The following 8 films with (100) faces were calculated with PET-MAD-S 1.6, using UPET. For each crystal the table shows the surface energy and mean nearest-neighbour distance.

```
crystal	crystal structure	film	surface energy (J/m²)	mean nearest-neighbour distance (Å)
Ga3As2P(100)	Imm2	8.0 Å	0.73	2.37
AlGa2Sb3(100)	Imm2	4.3 Å	0.51	2.61
TiNbB2(100)	Pmn2_1	9.3 Å	3.42	2.05
Ti2N(100)	I4_1/amd	10.3 Å	2.14	2.03
NbSiAs(100)	P4/nmm	5.3 Å	2.10	2.59
YTeF(100)	P4/nmm	12.2 Å	0.51	2.55
WSO(100)	Cmmm	6.9 Å	0.55	2.05
Cr3GeN(100)	P-42_1m	7.9 Å	2.41	1.99
```

Crystals with a larger mean nearest-neighbour distance mostly have a lower surface energy, though this is a tendency and not a strict rule. Compare NbSiAs(100) with WSO(100). Although NbSiAs(100) has the larger mean nearest-neighbour distance (2.59 Å versus 2.05 Å), its surface energy of 2.10 J/m² is higher than the 0.55 J/m² of WSO(100).

The mean nearest-neighbour distance ranges from 1.99 Å for Cr3GeN(100) to 2.61 Å for AlGa2Sb3(100). AlGa2Sb3(100) and NbSiAs(100) have nearly the same mean nearest-neighbour distance (2.61 Å and 2.59 Å) but clearly different surface energies: 0.51 J/m² and 2.10 J/m².